The table lists outward shift of the neighbours and maximum shift of a host atom for 7 point defects in crystals that contain tungsten. All values were calculated with PET-MAD-S 1.6 in UPET 0.3.1.

```
crystal    crystal structure                                              defect  mean outward shift of neighbours (Å)  max. shift of a host atom (Å)
W3Mo2N5                   Cm           W vacancy (site 3 of 3), cell of 29 atoms                                 0.085                           0.15
Nb3W2C2N3               P3m1           C vacancy (site 1 of 2), cell of 39 atoms                                 0.009                           0.04
W7Mo                   P-4m2                  W-on-Mo antisite, cell of 32 atoms                                 0.001                           0.02
TaW3Si8                 C2/m          Si vacancy (site 2 of 4), cell of 35 atoms                                -0.009                           0.11
W                        bcc                         W vacancy, cell of 31 atoms                                -0.016                           0.02
NbWS4                      –           W-on-Nb antisite, sheet, cell of 36 atoms                                -0.044                           0.05
WSiC2                   P3m1  C vacancy (next to 1 Si and 3 W), cell of 31 atoms                                -0.162                           0.20
```

Across these crystals, outward shift of the neighbours does not follow maximum shift of a host atom in any clear way. Of all entries, the W vacancy in W3Mo2N5 shows the largest outward shift of the neighbours (0.085 Å) and the C vacancy in WSiC2 the smallest (-0.162 Å).